For 7 sheets that contain sulfur, the band gap, electron affinity and ionisation energy were calculated with RPBE using GPAW, and the results are collected in the table. Structural relaxation had been carried out earlier with PBE+D3(BJ), and the relaxed structures were used as given.

| crystal | form | band gap (eV) | electron affinity (eV) | ionisation energy (eV) |
|---|---|---|---|---|
| Zr2Hf3S10 | 2 layers | 1.008 | 5.271 | 6.3 |
| HfSeS | single layer | 0.790 | 4.871 | 5.7 |
| ZrS2 | single layer | 1.016 | 5.266 | 6.3 |
| WSeS | 4 layers | 0.866 | 4.230 | 5.1 |
| WTeS | 2 layers | 0.994 | 3.428 | 4.4 |
| MoS2 | single layer | 1.769 | 4.091 | 5.9 |
| InS | single layer | 1.942 | 4.400 | 6.3 |

The largest band gap in the table was found for InS (1.942 eV), the smallest band gap for HfSeS (0.790 eV). A larger band gap tended to go with a higher ionisation energy in this set. Comparing WTeS with HfSeS went against the tendency: the band gap of WTeS was larger (0.994 eV against 0.790 eV), yet its ionisation energy was lower (4.4 eV against 5.7 eV). Zr2Hf3S10 and WTeS had nearly the same band gap (1.008 eV and 0.994 eV) but a clearly different ionisation energy: 6.3 eV against 4.4 eV.